## Substitution energy, distance to the site's neighbours and change in volume per atom for a set of carbon-doped crystals

For 11 carbon-doped crystals, we calculated the substitution energy, distance to the site's neighbours and change in volume per atom with PBE, using VASP. The results are collected in the table.

```
crystal   crystal structure                                                            defect  substitution energy (eV)  mean distance to neighbours (Å)  change in volume (%)
Sc5InN6                P2/m                                         C-doped, cell of 24 atoms                      3.68                             2.29                   0.9
InAlN2                   Cm                                         C-doped, cell of 32 atoms                      3.41                             2.09                   0.8
Sc2InN3              I4/mmm                                         C-doped, cell of 30 atoms                      3.17                             2.30                   0.8
ScN                  I4/mmm  C-doped, −3% biaxial strain in the (001) plane, cell of 32 atoms                      3.93                             2.24                   0.6
ZrN               NiAs type                                         C-doped, cell of 36 atoms                      1.82                             2.30                   0.4
Hf3N4                 I-43d                                         C-doped, cell of 28 atoms                      3.18                             2.42                   0.4
MnB2                 P6/mmm                                         C-doped, cell of 24 atoms                      1.85                             1.64                   0.2
ZrMoN2                P-6m2                                         C-doped, cell of 36 atoms                      0.63                             2.28                   0.2
HfWN2                 P-6m2                                         C-doped, cell of 36 atoms                      0.35                             2.28                   0.1
LaRu3B2              P6/mmm                                         C-doped, cell of 36 atoms                      0.94                             2.16                  −0.4
Ga2InAs3               P3m1                                         C-doped, cell of 36 atoms                      2.42                             2.16                  −3.7
```

- If you compare the change in volume per atom and the substitution energy column, you will see that a larger change in volume per atom mostly goes with a higher substitution energy.
- Not every pair fits. Take C-doped ZrMoN2 (change in volume per atom 0.2 %, substitution energy 0.63 eV) and C-doped Ga2InAs3 (change in volume per atom −3.7 %, substitution energy 2.42 eV): C-doped ZrMoN2 has the larger change in volume per atom, yet its substitution energy is lower.
- With 0.9 %, the change in volume per atom of C-doped Sc5InN6 is the largest in this table. The change in volume per atom of C-doped Ga2InAs3, −3.7 %, is the smallest.
- Averaged over the 8 crystals that contain nitrogen, the change in volume per atom comes to 0.5 %. The other crystals average −1.3 %.

We treat the defects as neutral and take the pure elements as the source and sink for the exchanged atoms.